This table holds gap between filled and empty levels and maximum shift of a host atom for 6 hydrogen interstitials in crystals that contain chlorine. The values come from PBE calculations in the unnamed code.

```
crystal   crystal structure                                                                     defect  gap between filled and empty levels (eV)  max. shift of a host atom (Å)
CaClF              P6_3/mmc                                           H interstitial, cell of 25 atoms                                      1.84                           0.39
Cs2SnCl6              Fm-3m                                           H interstitial, cell of 37 atoms                                      0.00                           0.80
Ag4Br3Cl              Pm-3m                                           H interstitial, cell of 33 atoms                                      0.00                           0.98
InCl                   Cmcm                                           H interstitial, cell of 25 atoms                                      0.00                           2.26
LiAgCl2              Pmn2_1  H interstitial, +0.5% biaxial strain in the (001) plane, cell of 33 atoms                                      0.22                           0.50
BaClF                P4/nmm                                           H interstitial, cell of 25 atoms                                      2.00                           0.09
```

As a rule, a larger gap between filled and empty levels goes with a smaller maximum shift of a host atom in this table.